### A worked example: net spin moments per atom in crystals of 5 elements

We calculated the net spin moments per atom of 9 crystals of 5 elements with LDA, running the calculations in GPAW. The table gathers the results. Before these calculations, the crystal structures had been relaxed with a different method, PBE. The mean atomic mass was not calculated in the usual sense. You can get it from the formula alone.

\begin{tabular}{lrrr}
\hline
crystal & structure & net moment per atom (μB) & mean atomic mass (u) \\
\hline
CsTiTlAgF6 & F-43m & 0.1 & 60.7 \\
Ta2NbV2CrC4 & Pm & 0.0 & 65.7 \\
CeYZn2Cu2P4 & Pm & 0.1 & 61.1 \\
Ti2Al2Ni2CuRu & P4mm & 0.0 & 54.0 \\
MnFeCo2Ni2Pt2 & Pmmm & 1.4 & 92.0 \\
MgMn6Al2GaAs3 & P-6m2 & 0.8 & 54.0 \\
MgMn6AlGa2As3 & P-6m2 & 0.9 & 57.3 \\
BaSrZrRuO6 & Cm & 0.1 & 51.3 \\
Al4Co2NiCuRu4 & C2/m & 0.2 & 62.7 \\
\hline
\end{tabular}

Plotting net spin moment per atom against mean atomic mass for these crystals would give no clear trend.